**Crystals of space group R3m compared by band gaps**

For 10 crystals of space group R3m, the band gaps given here were computed with r2SCAN, using VASP. Structural relaxation was done separately, with PBE+D3(BJ), prior to the calculations reported here. The mean atomic mass needs no calculation of this kind, since it is fixed by the formula of each crystal.

| crystal | mean atomic mass (u) | band gap (eV) |
|---|---|---|
| SbAsTe2Se | 106.17 | 0.3 |
| Mo2SeS3 | 61.18 | 0.8 |
| Bi4Te3S3 | 131.49 | 0.4 |
| NbSbI | 113.86 | 0.0 |
| K4PbTeC | 71.89 | 1.1 |
| In4TeSeS2 | 91.25 | 0.6 |
| W2SeS3 | 90.47 | 1.0 |
| ZnSiN2 | 30.37 | 1.1 |
| WS2 | 82.65 | 1.0 |
| WTeS | 114.50 | 0.6 |

On the whole, the band gap runs against the mean atomic mass. Where the mean atomic mass is higher, the band gap is usually smaller. Among the crystals that break the pattern are Bi4Te3S3 and NbSbI, where a higher mean atomic mass for Bi4Te3S3 (131.49 u against 113.86 u) goes with a larger band gap (0.4 eV against 0.0 eV). Although NbSbI and WTeS are almost equal in mean atomic mass (113.86 u and 114.50 u), they differ markedly in band gap (0.0 eV and 0.6 eV).